**Crystals with the rock-salt structure: computed Young's modulus and lattice parameter a**

Using UPET at the PET-OMat-S level, we obtain the Young's modulus and lattice parameter a of 7 crystals with the rock-salt structure, listed in the table.

| crystal | Young's modulus (GPa) | a (Å) |
|---|---|---|
| CoO | 181.3 | 4.289 |
| TiAs | 130.9 | 5.194 |
| YBi | 67.2 | 6.340 |
| HoN | 301.2 | 4.875 |
| YTe | 43.4 | 6.167 |
| NbP | 207.2 | 5.091 |
| PbS | 67.1 | 6.003 |

The table shows a tendency for the Young's modulus to decrease as the lattice parameter a increases. YBi departs from this tendency. Its lattice parameter a is larger than that of YTe (6.340 Å against 6.167 Å), but its Young's modulus is higher (67.2 GPa against 43.4 GPa). HoN has the highest Young's modulus in the table (301.2 GPa), and YTe has the lowest Young's modulus (43.4 GPa).